**Results for crystals of space group Fm-3m: density and mean nearest-neighbour distance**

For 11 crystals of space group Fm-3m, the table gives the density and mean nearest-neighbour distance as calculated with SevenNet-0 in SevenNet. Only the mean atomic mass is taken directly from the formula.

| crystal | density (g/cm³) | mean atomic mass (u) | mean nearest-neighbour distance (Å) |
|---|---|---|---|
| Cs2PtI6 | 5.0 | 136 | 3.0325 |
| K3CoF6 | 2.9 | 29 | 2.1833 |
| K2TaNbO6 | 5.6 | 45 | 2.1847 |
| Sr2TiTaO6 | 6.4 | 50 | 2.1724 |
| Mn3Al | 6.8 | 48 | 2.4764 |
| AgW3 | 16.6 | 165 | 2.7774 |
| K2FeAgF6 | 3.6 | 36 | 2.2306 |
| ZrCoF6 | 3.2 | 33 | 2.0420 |
| TiGe2SnO6 | 5.4 | 41 | 2.1224 |
| LaH3 | 5.5 | 35 | 2.4115 |
| AlCu3 | 7.3 | 54 | 2.5254 |

The mean nearest-neighbour distance of Cs2PtI6, 3.0325 Å, is the largest in the table, and that of ZrCoF6, 2.0420 Å, is the smallest. A larger mean nearest-neighbour distance mostly goes with a higher mean atomic mass. The tendency does not hold for LaH3 and Sr2TiTaO6: the mean nearest-neighbour distance of LaH3 is larger (2.4115 Å against 2.1724 Å), but its mean atomic mass, 35 u, is lower than that of Sr2TiTaO6, 50 u.